Using PBEsol in GPAW, we obtain the defect formation energy and maximum gap near the Fermi level of 15 point defects in crystals that contain oxygen. The table below lists the results.

```
crystal     crystal structure                                                                defect  defect formation energy (eV)  max. gap near the Fermi level (eV)
ZrHfO4                   Pmmn                                          Hf vacancy, cell of 47 atoms                          17.0                                3.79
Na2SeO3                  P321                                          Se vacancy, cell of 35 atoms                           7.7                                1.88
Ba2HfO4                I4/mmm                            O vacancy (next to 2 Hf), cell of 34 atoms                           6.6                                2.57
YNbO4                    P2/c                             O vacancy (3-fold site), cell of 23 atoms                           6.4                                2.74
SrTiO3                 I4/mcm                             O vacancy (4-fold site), cell of 39 atoms                           5.3                                2.15
MgGeO3                    R-3                                           O vacancy, cell of 39 atoms                           5.0                                2.65
SnSiO4                     P2                             O vacancy (site 1 of 6), cell of 35 atoms                           3.9                                2.27
In2SiGeO7                  Cm                                     In interstitial, cell of 34 atoms                           3.2                                1.25
Sc3Al3WO12                 R3                                      O interstitial, cell of 39 atoms                           2.5                                2.66
GeSn3O8                  Immm                                      O interstitial, cell of 25 atoms                           2.2                                1.06
ZnO                    I4/mmm  O vacancy, −0.8% biaxial strain in the (001) plane, cell of 31 atoms                           1.4                                1.35
TiO2                 P4_2/mnm                                      F interstitial, cell of 25 atoms                           1.1                                0.89
SiGe2SnO8                  C2                                     Sn interstitial, cell of 25 atoms                           0.8                                1.85
SrCaTi2O6               I-42m                                   Sr-on-Ca antisite, cell of 40 atoms                          -0.1                                2.21
FeBO3                    R-3c                                    B-on-Fe antisite, cell of 40 atoms                          -0.3                                0.70
```

Crystals with a higher defect formation energy tend to have a larger maximum gap near the Fermi level as well, though the relation is not strict. Compared with the O interstitial in Sc3Al3WO12, the Se vacancy in Na2SeO3 has a higher defect formation energy, 7.7 eV against 2.5 eV, but a maximum gap near the Fermi level that is smaller, 1.88 eV against 2.66 eV. The same happens for the In interstitial in In2SiGeO7 and the Sr-on-Ca antisite in SrCaTi2O6. Here the In interstitial in In2SiGeO7 has the higher defect formation energy of the two, 3.2 eV against -0.1 eV for the Sr-on-Ca antisite in SrCaTi2O6, and yet its maximum gap near the Fermi level is smaller, at 1.25 eV compared with 2.21 eV. The Hf vacancy in ZrHfO4 has the largest maximum gap near the Fermi level in the table, 3.79 eV, and the B-on-Fe antisite in FeBO3 has the smallest, 0.70 eV.

Defect energies refer to neutral defects, with atoms exchanged with the pure elements.